Results for single layers: band gap and ionisation energy

The values in this table were calculated, not taken from elsewhere: band gap and ionisation energy for 11 single layers, from r2SCAN+D3(BJ) runs in VASP.

| crystal | band gap (eV) | ionisation energy (eV) |
|---|---|---|
| AsPO4 | 5.0 | 9.131 |
| HfS3 | 1.5 | 6.212 |
| Mo5Te2Se8 | 1.5 | 5.388 |
| V2O5 | 2.5 | 9.208 |
| HfSe2 | 1.0 | 5.901 |
| SbI3 | 2.5 | 6.312 |
| CrGeTe3 | 0.7 | 5.132 |
| WMo3S8 | 1.8 | 6.066 |
| Zn3CdCl8 | 5.1 | 8.164 |
| SiH | 2.5 | 5.285 |
| TiGeTe6 | 0.6 | 4.913 |

In terms of ionisation energy, V2O5 was at the top with 9.208 eV and TiGeTe6 at the bottom with 4.913 eV. Crystals with a higher ionisation energy mostly had a larger band gap as well. One exception was HfS3: its ionisation energy was higher than that of SiH (6.212 eV against 5.285 eV), yet its band gap was smaller (1.5 eV against 2.5 eV). V2O5 and Zn3CdCl8 broke the trend as well: V2O5 had the higher ionisation energy (9.208 eV against 8.164 eV), yet its band gap was smaller than that of Zn3CdCl8 (2.5 eV against 5.1 eV).